Here are 7 crystals of space group P2_1/c that contain sulfur. The lattice parameter a, lattice parameter b and band gap in each row come from PBEsol calculations run in Quantum ESPRESSO.

| crystal | a (Å) | b (Å) | band gap (eV) |
|---|---|---|---|
| TiMnS4 | 5.8174 | 5.64 | 0.0 |
| MnRhS4 | 5.4848 | 5.48 | 0.0 |
| ZrHfS4 | 6.7635 | 6.26 | 0.3 |
| FeSbS | 5.9793 | 5.84 | 0.6 |
| FeAsS | 5.6623 | 5.59 | 0.8 |
| OsSbS | 6.2123 | 6.13 | 1.1 |
| CsHSO4 | 8.1840 | 5.79 | 5.7 |

The lattice parameter a ranges from 5.4848 Å for MnRhS4 up to 8.1840 Å for CsHSO4. Crystals with a larger lattice parameter a mostly have a larger lattice parameter b too. OsSbS and CsHSO4 are one counterexample. The lattice parameter a of CsHSO4 (8.1840 Å) is larger than that of OsSbS (6.2123 Å), but the lattice parameter b of CsHSO4 (5.79 Å) is smaller than that of OsSbS (6.13 Å).